## Computed surface energy and mean nearest-neighbour distance for films that contain niobium

The table lists the surface energy and mean nearest-neighbour distance of 17 films that contain niobium, calculated with PET-OMat-S in UPET 0.3.1.

| crystal | crystal structure | film | surface energy (J/m²) | mean nearest-neighbour distance (Å) |
|---|---|---|---|---|
| ZrHfNbN3(010) | Imm2 | 8.9 Å | 1.2 | 2.19 |
| NbMn(010) | Cmmm | 11.1 Å | 1.8 | 2.55 |
| TaNbN2(100) | Imm2 | 8.8 Å | 2.7 | 2.16 |
| Hf4NbC5(110) | I4/mmm | 9.1 Å | 1.6 | 2.25 |
| NbVC2(11-20) | P-6m2 | 5.9 Å | 2.3 | 2.00 |
| NbMo(110) | CsCl type | 9.1 Å | 2.5 | 2.73 |
| TaNb2(001) | Fmmm | 14.0 Å | 1.9 | 2.80 |
| Nb2Cu3O8(010) | P-1 | 14.4 Å | 1.8 | 1.89 |
| LiNbO3(11-20) | R3c | 10.4 Å | 0.9 | 1.90 |
| Nb3V(100) | Pmma | 6.4 Å | 2.2 | 2.63 |
| Ta2NbN3(10-10) | P-62c | 4.5 Å | 2.7 | 2.00 |
| Ta5NbN6(10-10) | P-62m | 4.5 Å | 2.8 | 2.00 |
| Zr2NbN3(10-10) | P-3m1 | 5.6 Å | 2.2 | 2.10 |
| TaNbC2(100) | C2/m | 4.4 Å | 1.4 | 2.17 |
| NbCu(10-10) | NiAs type | 13.8 Å | 1.1 | 2.42 |
| NbW(010) | Cmmm | 9.1 Å | 2.6 | 2.73 |
| NbAs(110) | I4_1md | 3.6 Å | 1.6 | 2.60 |

The surface energy was highest for Ta5NbN6(10-10), with 2.8 J/m², and lowest for LiNbO3(11-20), with 0.9 J/m². Sorting by the mean nearest-neighbour distance did not bring the surface energy into any clear order here.